## Point defects in crystals that contain zinc, calculated maximum shift of a host atom and outward shift of the neighbours

Below are maximum shift of a host atom and outward shift of the neighbours of 14 point defects in crystals that contain zinc. All values come from SevenNet-l3i5+D3(BJ) calculations in SevenNet.

| crystal | crystal structure | defect | max. shift of a host atom (Å) | mean outward shift of neighbours (Å) |
|---|---|---|---|---|
| Rb2CaZnF6 | P4/mmm | Rb vacancy, cell of 29 atoms | 0.2 | 0.105 |
| Mg3ZnO4 | Pm-3m | O vacancy (next to 6 Mg), cell of 31 atoms | 0.0 | 0.019 |
| MgZn3O4 | P3m1 | Zn vacancy (site 2 of 3), cell of 31 atoms | 0.3 | 0.166 |
| ZnBe2CdO4 | Pm | O vacancy (site 4 of 4), cell of 31 atoms | 0.6 | 0.349 |
| Mg4ZnO5 | R-3m | Mg vacancy (site 1 of 2), cell of 39 atoms | 0.1 | 0.105 |
| MgZn4O5 | Cm | O vacancy (site 1 of 5), cell of 29 atoms | 0.3 | −0.243 |
| Zn2Al3GaO8 | R-3m | O vacancy (next to 2 Al, 1 Ga and 1 Zn), cell of 27 atoms | 0.5 | −0.150 |
| ZnCd2TeSe2 | Cm | Se vacancy (next to 2 Cd and 2 Zn), cell of 35 atoms | 0.8 | −0.073 |
| Cu2ZnSnS4 | I-4 | Cu-on-Zn antisite, cell of 32 atoms | 0.1 | −0.058 |
| Ti3Zn2O8 | R-3m | O vacancy (4-fold site), cell of 25 atoms | 0.3 | −0.035 |
| ZnO | wurtzite | O vacancy, cell of 35 atoms | 0.2 | −0.224 |
| ZnCdTeSe | R3m | Te vacancy, cell of 27 atoms | 1.1 | −0.101 |
| Zn2TeSe | R3m | Zn vacancy (next to 1 Se and 3 Te), cell of 27 atoms | 0.4 | −0.313 |
| Zn2CdS3 | R3 | Cd vacancy (site 2 of 2), cell of 23 atoms | 0.3 | −0.246 |

The outward shift of the neighbours is largest for the O vacancy in ZnBe2CdO4, at 0.349 Å, and smallest for the Zn vacancy in Zn2TeSe, at −0.313 Å. The outward shift of the neighbours and the maximum shift of a host atom show no clear relation in this table.